Crystals of space group P4/nmm that contain fluorine: linear thermal expansion coefficient at 300 K, lattice parameter c and Young's modulus

10 crystals of space group P4/nmm that contain fluorine were calculated with PET-OMAD-S in UPET 0.3.1. The table gives their linear thermal expansion coefficient at 300 K, lattice parameter c and Young's modulus.

| crystal | linear thermal expansion at 300 K (×10⁻⁶/K) | c (Å) | Young's modulus (GPa) |
|---|---|---|---|
| CaAgTeF | 24.34 | 9.518 | 60.61 |
| BaAgSF | 20.87 | 9.196 | 71.83 |
| CaZnAsF | 15.72 | 8.682 | 84.83 |
| PbBrF | 34.56 | 7.565 | 44.03 |
| BaBrF | 25.08 | 7.394 | 45.28 |
| SrBrF | 24.36 | 7.328 | 57.79 |
| PbClF | 31.66 | 7.190 | 52.46 |
| BaClF | 23.08 | 7.185 | 49.92 |
| SrClF | 20.05 | 6.911 | 66.91 |
| CaClF | 22.46 | 6.761 | 76.37 |

Crystals with a larger linear thermal expansion coefficient at 300 K mostly have a lower Young's modulus. Counterexample: SrBrF, linear thermal expansion coefficient at 300 K 24.36 ×10⁻⁶/K, Young's modulus 57.79 GPa, against BaClF, linear thermal expansion coefficient at 300 K 23.08 ×10⁻⁶/K, Young's modulus 49.92 GPa. The linear thermal expansion coefficient at 300 K is larger for SrBrF, the Young's modulus higher. For the remaining entries the mean linear thermal expansion coefficient at 300 K is 22.60 ×10⁻⁶/K, against 28.00 ×10⁻⁶/K for the 3 that contain bromine. The linear thermal expansion coefficient at 300 K ranges from 15.72 ×10⁻⁶/K for CaZnAsF to 34.56 ×10⁻⁶/K for PbBrF. The series CaClF 22.46 ×10⁻⁶/K, SrClF 20.05 ×10⁻⁶/K, BaClF 23.08 ×10⁻⁶/K shows the linear thermal expansion coefficient at 300 K going up and down along the group.